# Crystals of space group I-42d compared by band gap and formation energy

The table lists the band gap and formation energy of 12 crystals of space group I-42d, calculated with r2SCAN-L in VASP 6.6.1.

```
crystal,band gap (eV),formation energy (eV/atom)
GePbP2,0.195,0.060
MgHgTe2,1.098,-0.554
CdGeP2,0.990,-0.149
ZnBeS2,3.455,-1.057
MgGeAs2,1.004,-0.336
ZnGeAs2,0.350,-0.204
AlCuTe2,1.474,-0.411
Ga2SiS,1.575,-0.337
ZnBeO2,2.965,-2.183
MgGeP2,1.691,-0.385
GeSnP2,0.000,0.165
MgHgS2,1.502,-0.874
```

The formation energy tends to fall as the band gap rises. Ga2SiS and MgHgTe2 go against this: Ga2SiS has the larger band gap (1.575 eV against 1.098 eV), yet its formation energy is higher (-0.337 eV/atom against -0.554 eV/atom). Splitting the table, the 6 crystals that contain germanium average 0.705 eV in band gap, while the others average 2.011 eV. The band gap ranges from 0.000 eV for GeSnP2 to 3.455 eV for ZnBeS2.